# Crystals of space group R-3m that contain copper and their Fermi velocity, density of states near the Fermi level and formation energy

The Fermi velocity, density of states near the Fermi level and formation energy given below for 13 crystals of space group R-3m that contain copper were obtained from PBEsol calculations performed with GPAW. The mean atomic mass requires no calculation, being determined by the composition of each crystal.

| crystal | mean Fermi velocity (×10⁵ m/s) | mean atomic mass (u) | DOS within 0.2 eV of the Fermi level (states/eV per atom) | formation energy (eV/atom) |
|---|---|---|---|---|
| CuPt | 7.4 | 129 | 0.4 | −0.15 |
| Cu2PSe | 7.3 | 59 | 0.5 | 0.04 |
| HfCu | 3.3 | 121 | 1.1 | 0.17 |
| ZrCu | 4.0 | 77 | 1.0 | 0.17 |
| Cu2PI | 6.6 | 71 | 0.5 | 0.06 |
| NbCu | 5.3 | 78 | 0.9 | 0.25 |
| CoCuS2 | 2.8 | 47 | 0.6 | −0.26 |
| LaCu2Si | 4.7 | 74 | 0.6 | −0.42 |
| CuRh | 3.4 | 83 | 1.3 | 0.08 |
| FeCu | 3.7 | 60 | 0.9 | 0.16 |
| GaCuTe2 | 7.4 | 97 | 0.6 | −0.12 |
| CuRu | 4.0 | 82 | 1.1 | 0.31 |
| CuSbSe2 | 6.4 | 86 | 0.2 | −0.13 |

CuRu shows the highest formation energy of all entries, 0.31 eV/atom. At the other end of the range lies LaCu2Si, with −0.42 eV/atom. On the whole, the formation energy tends to be higher where the density of states near the Fermi level is higher. A comparison of CuRh and NbCu runs against this tendency. CuRh has the higher density of states near the Fermi level of the two (1.3 states/eV per atom against 0.9 states/eV per atom), while its formation energy (0.08 eV/atom) is lower than that of NbCu (0.25 eV/atom).